Below are 10 point defects in crystals that contain tin. For each, the maximum atomic spin moment and gap between filled and empty levels are given. The values come from r2SCAN calculations in the unnamed code. The crystal structures were relaxed beforehand with a different method, PBEsol.

| crystal | crystal structure | defect | max. spin moment of an atom (μB) | gap between filled and empty levels (eV) |
|---|---|---|---|---|
| MgSnO2 | P2_1/m | Ga-doped, cell of 32 atoms | 0.1 | 1.08 |
| BaSnO3 | cubic perovskite | Sn vacancy, cell of 34 atoms | 0.4 | 0.00 |
| Al2Cd3SnO8 | Cm | Cd vacancy (site 2 of 3), cell of 27 atoms | 0.3 | 0.00 |
| MgScGaSnN4 | Pm | C-doped, +3.6% biaxial strain in the (100) plane, cell of 32 atoms | 0.4 | 0.98 |
| Si2SnO6 | C2 | V-doped, cell of 36 atoms | 0.7 | 0.74 |
| Ga4SiSnO10 | Amm2 | 3.33% N | 0.6 | 1.44 |
| TiSiGeSnO8 | Imm2 | P-doped, cell of 36 atoms | 0.4 | 1.16 |
| ZrHfGeSnO8 | I-4 | H interstitial, cell of 25 atoms | 0.6 | 1.97 |
| CuSnF6 | P-1 | In-doped, cell of 32 atoms | 1.0 | 0.00 |
| Ti2SnO6 | C2 | Sb-doped, cell of 36 atoms | 0.2 | 0.57 |

There is no clear link between the gap between filled and empty levels and the maximum atomic spin moment in these data.